Crystals that contain cadmium: density, formation energy and mean nearest-neighbour distance

This covers 9 crystals that contain cadmium. For each one the table gives density, formation energy and mean nearest-neighbour distance, calculated with PET-MAD-S 1.6 in UPET.

| crystal | structure | density (g/cm³) | formation energy (eV/atom) | mean nearest-neighbour distance (Å) |
|---|---|---|---|---|
| CdCu2 | I4/mmm | 9.24 | 0.05 | 2.56 |
| InCd2 | I4/mmm | 7.86 | 0.03 | 2.82 |
| CdHgTeSe | Pmm2 | 6.68 | -0.44 | 2.73 |
| Cd3P2 | P-3m1 | 6.18 | -0.06 | 2.68 |
| BaSr2CdSiGe4 | Cm | 5.28 | -0.48 | 2.79 |
| CdSiSbAs | I2_12_12_1 | 5.17 | -0.07 | 2.52 |
| Mg5Cd3Te8 | P222 | 4.49 | -0.90 | 2.80 |
| CdCl2 | Pnnm | 4.07 | -1.35 | 2.61 |
| KYCdN2 | P-4m2 | 3.94 | -0.49 | 2.46 |

The highest density in the table belongs to CdCu2 (9.24 g/cm³). The lowest belongs to KYCdN2 (3.94 g/cm³). If you sort by formation energy, the density mostly rises along with it. A higher formation energy tends to mean a higher density. The trend breaks for Cd3P2 and CdHgTeSe. Their formation energies are -0.06 eV/atom and -0.44 eV/atom, their densities 6.18 g/cm³ and 6.68 g/cm³. So Cd3P2 has the higher formation energy but a lower density.